Crystals that contain tin: Fermi velocities

Listed are 8 crystals that contain tin together with their Fermi velocities. The values were calculated in Quantum ESPRESSO 7.5 with LDA. Relaxation of the crystal structures had been carried out beforehand with PBEsol. The mean atomic mass is included for reference. It is derived from the composition, not calculated.

| crystal | structure | mean atomic mass (u) | mean Fermi velocity (×10⁵ m/s) |
|---|---|---|---|
| AuSn | CsCl type | 158 | 12.41 |
| HfGe2Sn | P-4m2 | 111 | 3.42 |
| CoNiCuSn | F-43m | 75 | 3.54 |
| VGe2Sn | P-4m2 | 79 | 2.36 |
| ZnSnTeSe | R3m | 98 | 6.60 |
| MnFeCoSn | F-43m | 72 | 1.50 |
| Au2PdSn | Heusler | 155 | 6.91 |
| CdSnSb2 | P3m1 | 119 | 3.59 |

The Fermi velocity and the mean atomic mass tend to increase together: where the Fermi velocity is higher, the mean atomic mass is mostly higher too. The tendency does not hold for CoNiCuSn and HfGe2Sn. With a Fermi velocity of 3.54 ×10⁵ m/s, CoNiCuSn exceeds HfGe2Sn (3.42 ×10⁵ m/s) in this respect, but its mean atomic mass of 75 u is lower than that of HfGe2Sn, which is 111 u. Among the crystals listed, AuSn has the highest Fermi velocity, at 12.41 ×10⁵ m/s, and MnFeCoSn the lowest, at 1.50 ×10⁵ m/s.